Below you'll find surface energy, density of states near the Fermi level and work function for 17 films with (100) faces. These are calculated values (PBE, run in VASP).

```
crystal         crystal structure    film  surface energy (J/m²)  DOS within 0.2 eV of the Fermi level (states/eV per atom)  work function (eV)
Fe2CoNi(100)               I4/mmm   5.5 Å                    2.4                                                       1.25                4.63
LuZrSb(100)                I4/mmm   6.4 Å                    1.3                                                       1.22                3.56
Ru2SbP(100)                Pmn2_1   6.3 Å                    1.2                                                       0.59                4.76
CoWP(100)                    Pnma   8.7 Å                    2.8                                                       0.81                4.93
CoNiSi(100)                Pmn2_1   3.7 Å                    2.2                                                       1.45                4.70
WMoSi4(100)                  C2/m  15.7 Å                    2.4                                                       0.31                4.49
Ti3Nb(100)                 I4/mmm   4.0 Å                    1.6                                                       1.46                4.11
SrNi2Ge2(100)              I4/mmm   6.3 Å                    1.0                                                       0.50                3.66
Mg4ZnPd(100)                 C2/m  10.0 Å                    0.7                                                       0.35                3.38
CaN2(100)                  I4/mmm   3.6 Å                    0.5                                                       0.47                2.85
SrPd2As2(100)              P4/nmm   9.0 Å                    0.7                                                       0.54                3.95
AlCoAg(100)                  I4mm   7.3 Å                    1.8                                                       1.03                4.03
Al4CuIr(100)                 I422  12.2 Å                    1.5                                                       0.41                4.25
CsRb(100)                  P4/mmm  13.9 Å                    0.1                                                       1.14                2.13
LiAl3(100)                 I4/mmm  12.1 Å                    0.9                                                       0.36                4.08
HfWTe8(100)                  P422   6.6 Å                    0.1                                                       0.73                4.55
CaTiBePb2(100)             P4/nmm   9.0 Å                    0.6                                                       0.44                3.44
```

There is a general tendency for the work function to be larger where the surface energy is higher, with some exceptions. LuZrSb(100) doesn't fit that tendency. Its surface energy is higher than that of HfWTe8(100) (1.3 J/m² against 0.1 J/m²), yet its work function is smaller (3.56 eV against 4.55 eV). The same thing happens with WMoSi4(100) and Ru2SbP(100). The surface energy of WMoSi4(100) is higher than that of Ru2SbP(100) (2.4 J/m² vs. 1.2 J/m²), yet its work function is smaller (4.49 eV vs. 4.76 eV).